We start with 12 crystals that contain selenium. Their minimum direct gaps were calculated with MS2 in VASP 6.6.1, and the table shows the results. Keep in mind that a different method, PBE, was used to relax the crystal structures before these calculations were done. The column with the mean atomic mass follows from the formula alone, not from the calculations. Not every crystal in this list is necessarily one that can be made. Calculations of this kind cannot settle that question, and some of the crystals exist only on paper.

| crystal | structure | mean atomic mass (u) | minimum direct gap (eV) |
|---|---|---|---|
| Mg3Se2S | P3m1 | 43.8 | 3.3 |
| Zn4SeS3 | R3m | 54.6 | 1.8 |
| Zn2SeS | P3m1 | 60.4 | 1.8 |
| In4SeS5 | C2 | 69.9 | 0.6 |
| Cd7SeS6 | R3m | 75.6 | 1.0 |
| Cd4SeS3 | R3m | 78.1 | 1.0 |
| Cd5Se2S3 | R3m | 81.6 | 1.0 |
| ZnHgSiSe4 | I-4 | 87.1 | 1.6 |
| ZrHfGe2Se8 | P2 | 87.2 | 0.9 |
| FeTeSe | Pmn2_1 | 87.5 | 1.0 |
| GeSnTeSe | R3m | 99.5 | 0.4 |
| Cd2TeSe | P3m1 | 107.8 | 0.5 |

Mg3Se2S stands out with the largest minimum direct gap in the table (3.3 eV), while the smallest minimum direct gap belongs to GeSnTeSe (0.4 eV). The minimum direct gap runs against the mean atomic mass here. In most pairs of crystals, the one with the higher mean atomic mass has the smaller minimum direct gap.

ZnHgSiSe4 and In4SeS5 are an example that does not fit. Although the mean atomic mass of ZnHgSiSe4 is higher (87.1 u, versus 69.9 u for In4SeS5), its minimum direct gap is larger (1.6 eV, versus 0.6 eV). If we separate out the 3 crystals that contain tellurium, their minimum direct gap averages 0.6 eV, against 1.4 eV for the others.